Below we give the mean nearest-neighbour distance and density of states near the Fermi level for 13 films with (0001) faces, as calculated with PBE in GPAW 26.7.0.

| crystal | crystal structure | film | mean nearest-neighbour distance (Å) | DOS within 0.2 eV of the Fermi level (states/eV per atom) |
|---|---|---|---|---|
| PdPt3Bi8(0001) | R-3 | 3.9 Å | 2.93 | 0.3 |
| Pb(0001) | hcp | 14.9 Å | 3.47 | 0.7 |
| Zn(0001) | hcp | 12.3 Å | 2.66 | 0.2 |
| RhRu(0001) | – | 9 Å, Rh at the surface | 2.63 | 1.3 |
| PdRu(0001) | – | 9 Å, Pd at the surface | 2.64 | 1.1 |
| In2Ag3(0001) | – | 12 Å, In at the surface | 2.92 | 0.3 |
| Cd2Pb3(0001) | – | 15 Å, Cd at the surface | 3.44 | 0.7 |
| Ag(0001) | hcp | 4.8 Å | 2.94 | 0.3 |
| Ti2O3(0001) | R-3c | 4.7 Å | 1.88 | 0.7 |
| Rh(0001) | hcp | 11.0 Å | 2.68 | 1.8 |
| Cu(0001) | hcp | 14.9 Å | 2.57 | 0.3 |
| LiAg2(0001) | P-3m1 | 20.6 Å | 2.77 | 0.3 |
| Re(0001) | P6_3/mmc | 11.2 Å | 2.69 | 0.6 |

The largest mean nearest-neighbour distance belongs to Pb(0001) (3.47 Å) and the smallest mean nearest-neighbour distance to Ti2O3(0001) (1.88 Å). Across the table, the mean nearest-neighbour distance gives no clear indication of the density of states near the Fermi level. Although the mean nearest-neighbour distance of Zn(0001) (2.66 Å) is close to that of RhRu(0001) (2.63 Å), their density of states near the Fermi level differs clearly, at 0.2 states/eV per atom and 1.3 states/eV per atom.